Below are the band gap and effective electron mass of 9 crystals of four elements. These were computed, not measured. We used r2SCAN as run in VASP 6.6.1.

```
crystal     structure  band gap (eV)  electron mass (mₑ)
Li6VBr2Cl6      Fm-3m            2.6               1.545
Li2LaAlO4        C2/m            3.3               0.563
LiLaTa2O7       I-4m2            2.8               0.542
Al3Ga2P4N        Imm2            1.1               0.444
Zn2Si2GeO8       C2/m            2.8               0.372
GaCdS2Cl         P2/m            1.1               0.234
Cd4SiSnO8       F-43m            1.1               0.228
Cd6Te3SeS2         Cm            0.9               0.107
Al2GaInSb4         P1            0.7               0.074
```

We saw a tendency in the table. Where the band gap was larger, the effective electron mass was mostly larger too. The tendency failed for LiLaTa2O7 and Li6VBr2Cl6. LiLaTa2O7 had a larger band gap (2.8 eV against 2.6 eV). But its effective electron mass of 0.542 mₑ was smaller than the 1.545 mₑ of Li6VBr2Cl6. Among the crystals that contain lithium, 3 in all, the band gap averaged 2.9 eV. The remaining crystals averaged 1.3 eV.